Calculated maximum shift of a host atom, gap between filled and empty levels and defect formation energy across point defects in crystals that contain germanium

Calculations with PBEsol in VASP 6.6.1 supplied the maximum shift of a host atom, gap between filled and empty levels and defect formation energy shown here for 7 point defects in crystals that contain germanium.

```
crystal	crystal structure	defect	max. shift of a host atom (Å)	gap between filled and empty levels (eV)	defect formation energy (eV)
Si2GeN4	P2_1/m	Si vacancy (site 2 of 2), cell of 27 atoms	0.191	0.000	11.855
Zr3Ge3N8	R-3m	Zr vacancy (4-fold site), cell of 27 atoms	0.334	0.218	10.584
ZrGeO4	I4_1/a	Ge-on-Zr antisite, cell of 24 atoms	0.207	1.927	7.748
ZrHfSiGeO8	I-4m2	O vacancy (next to 1 Si), cell of 35 atoms	0.244	2.406	5.726
SiGe2SnO8	P2	O vacancy (next to 2 Ge and 1 Sn), cell of 23 atoms	0.175	1.247	4.370
SiGe	wurtzite	Ar interstitial, cell of 37 atoms	0.155	0.337	3.922
Si10GeSn	Cm	Si vacancy (site 2 of 10), cell of 35 atoms	1.806	0.000	1.454
```

Splitting the table, the 3 crystals that contain oxygen average 1.860 eV in gap between filled and empty levels, while the others average 0.139 eV. In this set, knowing the maximum shift of a host atom of a crystal says little about its gap between filled and empty levels. The defects are neutral, and their energies are for atoms exchanged with the pure elements.